Calculations with PBEsol in FLEUR MaX-R8.1 gave degree of spin polarisation near the Fermi level and density of states near the Fermi level for 10 crystals that contain iron. The results are listed below. The crystal structures were relaxed beforehand with PBE, a different method. No calculation is needed for the mean atomic mass. The formula gives it.

```
crystal             mean atomic mass (u)  degree of spin polarisation (%)  DOS within 0.2 eV of the Fermi level (states/eV per atom)
FeNi2O3 (P-3m1)                       37                               64                                                      0.886
FeGe (P2_13)                          64                               72                                                      0.877
Fe5CuPt2 (Cmmm)                       92                               57                                                      0.836
FeCoNi (I4mm)                         58                               77                                                      1.313
Li2FeIrO4 (R-3m)                      41                               22                                                      0.634
FePt (CsCl type)                     125                               80                                                      1.441
Fe2P (P4/nmm)                         48                               58                                                      0.984
FeRe2SnC (P4/mmm)                    112                               41                                                      0.960
Fe2Co2Au3 (I4mm)                     117                               69                                                      1.026
Fe2Ni5Cu3 (P4/mmm)                    60                               57                                                      1.016
```

- Crystals with a higher density of states near the Fermi level mostly have a higher degree of spin polarisation near the Fermi level as well.
- Fe2Ni5Cu3 and FeGe break the trend. The density of states near the Fermi level is higher for Fe2Ni5Cu3 (1.016 states/eV per atom) than for FeGe (0.877 states/eV per atom). The degree of spin polarisation near the Fermi level is lower for Fe2Ni5Cu3 (57 %) than for FeGe (72 %).
- The degree of spin polarisation near the Fermi level is highest for FePt (80 %) and lowest for Li2FeIrO4 (22 %).